### Crystals that contain boron and their calculated mean nearest-neighbour distance and density

For 19 crystals that contain boron, the table gives the mean nearest-neighbour distance and density. These are calculated values, obtained with PET-OMat-S in UPET. The mean atomic mass column is read off the formula of each crystal and was not calculated.

| crystal | structure | mean nearest-neighbour distance (Å) | density (g/cm³) | mean atomic mass (u) |
|---|---|---|---|---|
| Al3BSb4 | Cm | 2.5082 | 4.4 | 72 |
| Nb4BP2N | P-3m1 | 2.3391 | 6.8 | 57 |
| In2B2AsP3 | Pmm2 | 2.1850 | 4.7 | 52 |
| GdNi2B2C | I4/mmm | 1.8655 | 7.8 | 51 |
| YCo2B2 | I4/mmm | 2.1752 | 6.4 | 46 |
| Nb2VB3 | I4/mmm | 2.2116 | 6.4 | 45 |
| Fe2B | I4/mcm | 2.1454 | 7.5 | 41 |
| YNi2B2C | I4/mmm | 1.8590 | 6.1 | 40 |
| FeAuB8 | C2/m | 1.7743 | 6.7 | 34 |
| MnB | Pnma | 1.9873 | 6.5 | 33 |
| B4SbP3 | P-43m | 2.0307 | 4.0 | 32 |
| Ti3VB4 | Pm | 2.0578 | 4.8 | 30 |
| GdB3O6 | C2/c | 1.4770 | 4.7 | 29 |
| GaB2PN2 | Cm | 1.5500 | 3.1 | 25 |
| MnBO3 | R-3c | 1.5225 | 4.0 | 23 |
| AlGaB2N4 | P3m1 | 1.6833 | 4.2 | 22 |
| LiCuB2C2 | P-3m1 | 1.8584 | 4.0 | 19 |
| Al2B2PN3 | P3m1 | 1.7135 | 3.1 | 19 |
| B2PN | Cm | 1.6671 | 3.1 | 17 |

The mean nearest-neighbour distance ranges from 1.4770 Å for GdB3O6 up to 2.5082 Å for Al3BSb4. Crystals with a larger mean nearest-neighbour distance mostly have a higher mean atomic mass as well. LiCuB2C2 and GdB3O6 go against the tendency. Although the mean nearest-neighbour distance of LiCuB2C2 is larger (1.8584 Å versus 1.4770 Å), its mean atomic mass is lower than that of GdB3O6 (19 u versus 29 u). With mean nearest-neighbour distances of 1.8655 Å and 1.8584 Å, GdNi2B2C and LiCuB2C2 are almost alike in this respect, yet the mean atomic mass is 51 u for the one and 19 u for the other.